We used VASP with r2SCAN to calculate the effective electron mass, formation energy, minimum direct gap and mean nearest-neighbour distance of 13 crystals that contain hafnium. The table shows what came out.

```
crystal	structure	electron mass (mₑ)	formation energy (eV/atom)	minimum direct gap (eV)	mean nearest-neighbour distance (Å)
HfSiO4	P2	0.61	-3.28	5.2	1.7019
HfSi2GeO8	P2	0.54	-2.72	4.5	1.8118
NaLiHf4Bi2O12	Pm	0.88	-2.96	4.1	2.1074
Ca2ZrHfO6	Fm-3m	0.52	-3.52	4.1	2.2089
Zr2Hf3O10	I4/mmm	1.05	-3.81	4.1	2.1856
HfSiO4	P2_1/c	1.37	-3.27	3.7	1.8231
ZrHfSn2O8	Pm	0.50	-2.78	3.6	2.0374
HfZnN2	R-3m	0.56	-1.15	3.1	2.2098
BaHfAl2O6	P4/mmm	0.58	-3.19	3.0	1.9904
Hf3TiO8	Cmmm	1.51	-3.64	2.1	2.1332
HfGeO4	Pmmn	0.31	-2.62	1.8	1.9239
NaScHfTiO6	F-43m	0.76	-3.04	1.5	2.0946
Zr3HfS8	Amm2	0.24	-1.57	1.3	2.5320
```

Of all the crystals in the table, HfZnN2 has the highest formation energy (−1.15 eV/atom) and Zr2Hf3O10 the lowest (−3.81 eV/atom). In general, the formation energy goes down as the effective electron mass goes up, although not in every case. This does not hold for NaLiHf4Bi2O12 and Ca2ZrHfO6, though: the effective electron mass of NaLiHf4Bi2O12 is larger (0.88 mₑ compared with 0.52 mₑ), yet its formation energy is higher than that of Ca2ZrHfO6 (−2.96 eV/atom compared with −3.52 eV/atom). Likewise, for HfZnN2 and ZrHfSn2O8 the effective electron mass is larger for HfZnN2 (0.56 mₑ against 0.50 mₑ), but the formation energy does not go along with it: −1.15 eV/atom for HfZnN2 is higher than −2.78 eV/atom for ZrHfSn2O8.